**Calculated work function and density of states near the Fermi level of films with (10-10) faces that contain carbon**

We report here the work function and density of states near the Fermi level of 9 films with (10-10) faces that contain carbon, each calculated with RPBE in VASP. Structural relaxation had been carried out beforehand with PBEsol.

```
crystal          crystal structure                    film  work function (eV)  DOS within 0.2 eV of the Fermi level (states/eV per atom)
Nb2C(10-10)                      –  8 Å, Nb at the surface               3.119                                                      0.858
Nb4V2C3(10-10)                   –   8 Å, V at the surface               3.267                                                      0.742
Zr3CN2(10-10)                P-3m1                   8.5 Å               3.463                                                      0.319
Ta2C(10-10)              CdI2 type                  13.4 Å               3.518                                                      0.631
Ta2Nb4C3(10-10)                  –  8 Å, Ta at the surface               3.543                                                      0.928
Nb4Mo2C3(10-10)                  –  8 Å, Mo at the surface               3.549                                                      0.776
MoC(10-10)                       –   8 Å, C at the surface               4.357                                                      0.398
Mo3AsC2(10-10)                   –  8 Å, As at the surface               4.778                                                      0.721
Mo3PC2(10-10)                    –   8 Å, P at the surface               4.830                                                      0.652
```

- Of all entries, Mo3PC2(10-10) has the largest work function (4.830 eV) and Nb2C(10-10) the smallest (3.119 eV).
- The work function and the density of states near the Fermi level do not appear to be related in any systematic way here.
- Ta2C(10-10) and Ta2Nb4C3(10-10) have nearly the same work function (3.518 eV and 3.543 eV) but clearly different densities of states near the Fermi level (0.631 states/eV per atom and 0.928 states/eV per atom).
- Of the crystals in the table, 4 contain molybdenum. Their mean work function is 4.378 eV, whereas that of the others is 3.382 eV.